**Table of density, formation energy and mean nearest-neighbour distance for crystals of three elements**

This page collects calculated density, formation energy and mean nearest-neighbour distance for 10 crystals of three elements. The calculations used SevenNet-0 in SevenNet 0.13.0. The mean atomic mass follows directly from each formula.

```
crystal            density (g/cm³)  formation energy (eV/atom)  mean nearest-neighbour distance (Å)  mean atomic mass (u)
Ag2PbO2 (C2/c)                7.94                       −0.57                               2.1511                 90.99
CoRuSi2 (P2_1)                7.44                       −0.63                               2.3624                 54.04
GaAg3O3 (R32)                 6.84                       −0.50                               1.9740                 63.05
V6GaGe (Pm-3)                 6.82                       −0.27                               2.4231                 56.00
Ni8Si7Ge (Cm)                 6.20                       −0.48                               2.2992                 46.17
ZnCdF4 (I4_1/amd)             5.75                       −2.14                               2.2492                 42.30
MgCdSe2 (R-3m)                5.47                       −0.83                               2.8009                 73.66
GaAlSb2 (P-4m2)               4.68                       −0.17                               2.6967                 85.06
Rb3PBr6 (Fm-3m)               3.24                       −1.20                               2.9317                 76.68
Mg6SeS5 (P3m1)                2.25                       −1.38                               2.4757                 32.09
```

Rb3PBr6 has the largest mean nearest-neighbour distance here (2.9317 Å). GaAg3O3 has the smallest (1.9740 Å). A higher density mostly goes with a smaller mean nearest-neighbour distance here. CoRuSi2 breaks the pattern when set beside ZnCdF4. Its density is higher (7.44 g/cm³ against 5.75 g/cm³). Its mean nearest-neighbour distance, however, is larger (2.3624 Å against 2.2492 Å). The density of GaAg3O3 (6.84 g/cm³) is close to that of V6GaGe (6.82 g/cm³). The mean nearest-neighbour distance, however, is 1.9740 Å for GaAg3O3 and 2.4231 Å for V6GaGe.